The following 13 crystals that contain aluminium were calculated with WC in Quantum ESPRESSO. The table gives their mean nearest-neighbour distance and Fermi velocity.

```
crystal	mean nearest-neighbour distance (Å)	mean Fermi velocity (×10⁵ m/s)
MgAl (Fd-3m)	2.9168	9.980
Al3Ag (Cmmm)	2.8296	10.724
ScAlAg2 (Heusler)	2.8230	6.123
Al2CuAg (Heusler)	2.6692	9.104
AlPt (CsCl type)	2.6548	10.097
AlCuAgPd (F-43m)	2.6368	10.801
AlRu (CsCl type)	2.5808	5.623
Al2CuRh (Heusler)	2.5735	8.539
MnAl (CsCl type)	2.5258	2.661
AlCoCuIr (F-43m)	2.5174	2.711
AlFe2W (Heusler)	2.5121	1.887
AlFe (CsCl type)	2.4664	3.203
AlCo (CsCl type)	2.4443	3.169
```

There is a positive tendency: where the Fermi velocity is higher, the mean nearest-neighbour distance is usually larger. One exception is AlCuAgPd compared with MgAl. Its Fermi velocity of 10.801 ×10⁵ m/s exceeds the 9.980 ×10⁵ m/s of MgAl, while its mean nearest-neighbour distance of 2.6368 Å is smaller than the 2.9168 Å of MgAl. A further case concerns AlFe and MnAl. Here AlFe has the higher Fermi velocity, 3.203 ×10⁵ m/s against 2.661 ×10⁵ m/s for MnAl, and its mean nearest-neighbour distance (2.4664 Å) is still smaller than that of MnAl (2.5258 Å). Averaged over the 4 crystals that contain silver, the Fermi velocity is 9.188 ×10⁵ m/s. For the rest of the table the mean is 5.319 ×10⁵ m/s.